For 6 films with (100) faces, the table reports the band gap and electron affinity, computed at the PBEsol+D3(BJ) level in SIESTA 5.4.2. The geometries used here were obtained from an earlier relaxation with r2SCAN.

| crystal | crystal structure | film | band gap (eV) | electron affinity (eV) |
|---|---|---|---|---|
| Al2CuAsSe2(100) | I-4m2 | 3.9 Å | 0.982 | 3.73 |
| Al2InSb3(100) | Imm2 | 8.9 Å | 0.852 | 3.85 |
| Ga2InSb3(100) | I-4m2 | 4.4 Å | 0.834 | 3.86 |
| In5Sb2P3(100) | Imm2 | 6.5 Å | 0.549 | 4.37 |
| MgGa2SiN4(100) | I-42m | 11.4 Å | 0.201 | 5.57 |
| AlIn2Sb3(100) | I-4m2 | 6.8 Å | 0.160 | 4.45 |

The band gap ranges from 0.160 eV for AlIn2Sb3(100) to 0.982 eV for Al2CuAsSe2(100). In general, a larger band gap is accompanied by a smaller electron affinity, with some exceptions. MgGa2SiN4(100) and AlIn2Sb3(100) run against the tendency: with a band gap of 0.201 eV against 0.160 eV, MgGa2SiN4(100) has the larger band gap, whereas its electron affinity, 5.57 eV against 4.45 eV, is larger.